Below are calculated values of the electron affinity, minimum direct gap and ionisation energy for 9 films that contain arsenic, obtained with LDA in GPAW. All structures were relaxed with r2SCAN before these calculations.

| crystal | crystal structure | film | electron affinity (eV) | minimum direct gap (eV) | ionisation energy (eV) |
|---|---|---|---|---|---|
| MgBe2As2(11-20) | P-3m1 | 15.1 Å | 4.00 | 0.8 | 4.76 |
| InAs(110) | zinc blende | 12.9 Å | 4.46 | 0.5 | 4.95 |
| Al3BiSbAs(11-20) | P3m1 | 4.3 Å | 3.63 | 1.7 | 5.19 |
| AlGa4As5(11-20) | R3m | 6.0 Å | 4.94 | 0.5 | 5.25 |
| GaAlAs2(100) | Pmn2_1 | 8.1 Å | 4.32 | 1.1 | 5.38 |
| GaAs(001) | Pa-3 | 7.1 Å | 4.06 | 1.5 | 5.38 |
| Ga5As4P(100) | Imm2 | 4.0 Å | 3.90 | 1.6 | 5.52 |
| Al2GaAsP2(010) | Imm2 | 7.8 Å | 4.47 | 1.6 | 5.62 |
| RbAsF6(11-20) | R-3 | 3.8 Å | 3.46 | 5.6 | 9.04 |

The minimum direct gap and the electron affinity broadly move in opposite directions: a larger minimum direct gap usually comes with a smaller electron affinity. Al2GaAsP2(010) and MgBe2As2(11-20) go against this tendency: with a minimum direct gap of 1.6 eV, Al2GaAsP2(010) exceeds MgBe2As2(11-20) (0.8 eV) in this respect, yet its electron affinity, 4.47 eV, is larger than that of MgBe2As2(11-20), 4.00 eV.